Calculated band gap and formation energy of crystals that contain bromine

The following table gives calculated values for the band gap and formation energy of 9 crystals that contain bromine. The calculations were carried out in GPAW with LDA. The mean atomic mass is included for comparison. It is fixed by the formula and is not a computed result.

```
crystal      structure  band gap (eV)  formation energy (eV/atom)  mean atomic mass (u)
Cs4BrCl3          Pmmm          4.592                     -2.1473                 89.74
Rb4BrCl3          Pmmm          4.449                     -2.0868                 66.02
K4BrCl3           Pmmm          4.508                     -2.0721                 42.83
Na4BrCl3          Pmmm          3.341                     -1.8001                 34.78
CsPbI2Br          Pmmm          1.842                     -1.3569                134.76
Mg2PbPBr3       P4/mmm          0.000                     -1.0072                 75.21
Mg2PbSbBr3      P4/mmm          0.000                     -0.9839                 88.18
Mg2PBr           P-6m2          0.707                     -0.8522                 39.87
SnH5CI2BrN2         Pm          0.448                     -0.6050                 41.46
```

The table suggests an inverse connection between formation energy and band gap. Crystals with a higher formation energy usually show a smaller band gap. Not every crystal fits this picture. For Mg2PBr the formation energy is -0.8522 eV/atom, which is higher than the -1.0072 eV/atom of Mg2PbPBr3, but for Mg2PbPBr3 the band gap is 0.000 eV, and that of Mg2PBr, 0.707 eV, is larger. As we go down the group in the series Na4BrCl3 3.341 eV, K4BrCl3 4.508 eV, Rb4BrCl3 4.449 eV, Cs4BrCl3 4.592 eV, the band gap does not follow a steady trend. It is useful to divide the table into two groups. For the 4 crystals that contain chlorine, the mean band gap is 4.223 eV. For the other crystals it is 0.599 eV.

With LDA, calculated band gaps tend to be smaller than measured values.